Each row is one of 6 crystals that contain niobium, with its calculated band gap and effective hole mass. The method was LDA, and the program was VASP 6.6.1. The geometries come from an earlier relaxation with PBE.

| crystal | structure | band gap (eV) | hole mass (mₑ) |
|---|---|---|---|
| Li2TaNbSe6 | R3 | 0.3 | 0.4 |
| Li2TaNbS6 | R3 | 0.8 | 0.7 |
| NbAlPb2O6 | Pmm2 | 1.8 | 0.5 |
| Y2TaNbO8 | Immm | 2.2 | 2.3 |
| Lu2TaNbSi4O16 | P-4m2 | 2.6 | 2.4 |
| Li2TaNbO6 | R-3 | 2.7 | 1.8 |

The effective hole mass of Lu2TaNbSi4O16 is the largest here, at 2.4 mₑ. That of Li2TaNbSe6 is the smallest, at 0.4 mₑ. Crystals with a larger effective hole mass tend to have a larger band gap. Exceptions exist. Take Li2TaNbS6: its effective hole mass, 0.7 mₑ, is larger than that of NbAlPb2O6, 0.5 mₑ. Yet its band gap, 0.8 eV, is smaller than that of NbAlPb2O6, 1.8 eV.